## Table of maximum gap near the Fermi level and maximum atomic spin moment for point defects in crystals that contain oxygen

Calculations with HSE06@PBE in GPAW 26.7.0 yield the maximum gap near the Fermi level and maximum atomic spin moment of 9 point defects in crystals that contain oxygen, which the table collects. All structures used here had first been relaxed with PBE.

| crystal | crystal structure | defect | max. gap near the Fermi level (eV) | max. spin moment of an atom (μB) |
|---|---|---|---|---|
| CsPH2O4 | P2_1/m | Ge-doped, cell of 32 atoms | 5.0 | 0.20 |
| ZrO2 | P4_2/nmc | Sb-doped, cell of 24 atoms | 2.5 | 0.21 |
| HfO2 | P4_2/nmc | 25% N, +1% biaxial strain in the (001) plane | 1.7 | 0.26 |
| SiSn3O8 | R-3 | N-doped, cell of 24 atoms | 2.5 | 0.29 |
| LiHO | – | Li vacancy, sheet, cell of 23 atoms | 3.3 | 0.29 |
| SiO2 | I-42d | middle pair of N dopants, cell of 24 atoms | 3.4 | 0.29 |
| TaNbO5 | Pm | P-doped, cell of 28 atoms | 1.9 | 0.29 |
| Ta3SbO10 | Pm | 10% N | 2.7 | 0.32 |
| LaTaO4 | P2_1/c | Mo-doped, cell of 24 atoms | 2.6 | 0.74 |

The largest maximum atomic spin moment in the table belongs to Mo-doped LaTaO4, the smallest maximum atomic spin moment to Ge-doped CsPH2O4. No tendency connects the maximum gap near the Fermi level with the maximum atomic spin moment among these crystals.